### Calculated values of density and volume per atom for crystals of space group Cm

For 12 crystals of space group Cm, the following table gives the density and volume per atom. These values come from calculations with PBEsol, carried out in the unnamed plane-wave code. The mean atomic mass requires no calculation of the crystal at all, since it follows from the formula.

```
crystal     mean atomic mass (u)  density (g/cm³)  volume per atom (Å³)
InGe2SbTe5                   113              6.4                  29.3
MgCdTeS                       74              4.4                  28.1
ZnCd2TeS2                     80              5.2                  25.6
SiGe7                         67              5.0                  22.4
PtTeS                        118              9.1                  21.6
Al3GaAsP3                     40              3.2                  20.9
ZrSi2Ge3                      61              5.0                  20.2
TaW3Si4Ge4                    95             10.9                  14.4
Sr3Cu2PbO6                    58              6.7                  14.3
W2MoSi5Ge                     75              9.2                  13.6
V2CrRh5                       84             10.7                  13.0
WMo3N4                        66             11.1                   9.9
```

InGe2SbTe5 stands out with a volume per atom of 29.3 Å³, the largest in the table, while the volume per atom of WMo3N4, at 9.9 Å³, is the smallest. As a tendency, the crystals whose volume per atom is larger show a lower density, even if a few do not fit. InGe2SbTe5 and Al3GaAsP3 run against this tendency. InGe2SbTe5 has the larger volume per atom (29.3 Å³ against 20.9 Å³), while its density of 6.4 g/cm³ is higher than the 3.2 g/cm³ of Al3GaAsP3. At first sight one might expect InGe2SbTe5 to be less dense than Al3GaAsP3, because each of its atoms occupies more volume. Its atoms, however, are heavier on average, 113 u compared with 40 u, and because density is mean atomic mass over volume per atom, this is enough to make InGe2SbTe5 the denser crystal.